**Calculated maximum zone-centre phonon frequency without LO shift, bulk modulus and mean nearest-neighbour distance of crystals that contain bismuth**

Listed in this table are 7 crystals that contain bismuth, together with their maximum zone-centre phonon frequency without LO shift, bulk modulus and mean nearest-neighbour distance. All values were calculated with PET-OMat-S+D3(BJ) using UPET 0.3.1.

| crystal | structure | max. phonon at Γ, no LO shift (cm⁻¹) | bulk modulus (GPa) | mean nearest-neighbour distance (Å) |
|---|---|---|---|---|
| In2BiSbTe6 | Cm | 153.2 | 38.24 | 2.9840 |
| GeSnBi4Te8 | Cm | 162.5 | 42.53 | 3.0186 |
| Bi3Sb3Te5Se4 | Cm | 170.7 | 33.64 | 2.9419 |
| BiSbTeSe2 | P2/m | 174.9 | 36.37 | 2.8987 |
| BiSb3S6 | R3m | 292.0 | 36.16 | 2.7170 |
| NbBiCl8 | C2/m | 372.2 | 11.61 | 2.4433 |
| TaBiCl8 | P2 | 395.6 | 9.52 | 2.3977 |

The highest bulk modulus in the table belongs to GeSnBi4Te8 (42.53 GPa). The lowest is that of TaBiCl8 (9.52 GPa). A tendency is apparent: the mean nearest-neighbour distance is mostly larger in those crystals where the bulk modulus is higher. Compare BiSbTeSe2 and Bi3Sb3Te5Se4: the bulk modulus is higher for BiSbTeSe2 (36.37 GPa against 33.64 GPa), whereas the mean nearest-neighbour distance of BiSbTeSe2 is smaller (2.8987 Å against 2.9419 Å). This does not follow the tendency. The 4 crystals that contain tellurium have a mean bulk modulus of 37.70 GPa, while the remaining crystals have a mean of 19.10 GPa.